**Effective hole mass, mean nearest-neighbour distance and effective electron mass of crystals that contain oxygen**

The table lists 10 crystals that contain oxygen with their effective hole mass, mean nearest-neighbour distance and effective electron mass. We calculate all values with r2SCAN in the unnamed plane-wave code.

| crystal | hole mass (mₑ) | mean nearest-neighbour distance (Å) | electron mass (mₑ) |
|---|---|---|---|
| NaAuRe2O8 (I-4) | 4.7 | 1.8630 | 0.829 |
| ZnCdSb2O7 (Imma) | 3.0 | 2.0124 | 0.231 |
| Ba2TiPbO6 (P4/mmm) | 1.3 | 2.1839 | 0.296 |
| Sn3O4 (P4_2/mbc) | 1.1 | 2.0895 | 0.329 |
| ScGaO3 (P6_3/mmc) | 1.1 | 1.9668 | 0.391 |
| BaTiAl2O6 (R32) | 1.0 | 1.9188 | 1.083 |
| La3Lu3Ga2O10 (Fmm2) | 1.0 | 2.1351 | 1.243 |
| LuYO3 (R-3c) | 0.9 | 2.1665 | 0.487 |
| Th4SeS3O4 (I4mm) | 0.4 | 2.6069 | 0.501 |
| YBiTeO2 (I4mm) | 0.4 | 2.4999 | 0.223 |

Th4SeS3O4 has the largest mean nearest-neighbour distance in the table, at 2.6069 Å. NaAuRe2O8 has the smallest, at 1.8630 Å. Crystals with a larger mean nearest-neighbour distance mostly have a smaller effective hole mass. An exception is Ba2TiPbO6 against BaTiAl2O6. Its mean nearest-neighbour distance is larger (2.1839 Å against 1.9188 Å), yet its effective hole mass is larger (1.3 mₑ against 1.0 mₑ). These calculations do not show whether all of these crystals can be made. Some of them exist only on paper.